For 6 copper-doped crystals that contain titanium, we calculated the substitution energy, distance to the site's neighbours and change in volume per atom with HSE06, using the unnamed code. The results are collected in the table below.

```
crystal   crystal structure                      defect  substitution energy (eV)  mean distance to neighbours (Å)  change in volume (%)
TiO2               I4_1/amd  Cu-doped, cell of 54 atoms                    11.449                             1.91                 -0.29
TiAu                 P4/nmm  Cu-doped, cell of 32 atoms                     0.626                             2.95                 -0.81
Ti2PdPt9             P4/mmm  Cu-doped, cell of 24 atoms                     0.448                             2.71                 -0.67
Ti                      hcp  Cu-doped, cell of 36 atoms                     0.393                             2.86                 -0.93
TiAg                 P4/nmm  Cu-doped, cell of 32 atoms                     0.135                             2.89                 -0.90
TiCo2           cubic Laves  Cu-doped, cell of 24 atoms                    -0.129                             2.34                  1.07
```

Broadly, where the distance to the site's neighbours is larger, the change in volume per atom is smaller. One departure concerns Cu-doped TiAu and Cu-doped Ti. With 2.95 Å, Cu-doped TiAu has a larger distance to the site's neighbours than Cu-doped Ti with 2.86 Å, but its change in volume per atom is larger: -0.81 % compared with -0.93 %. At the top end of the distance to the site's neighbours values sits Cu-doped TiAu with 2.95 Å. At the bottom end is Cu-doped TiO2 with 1.91 Å. The energies below are for neutral defects, where atoms are exchanged with the pure elements.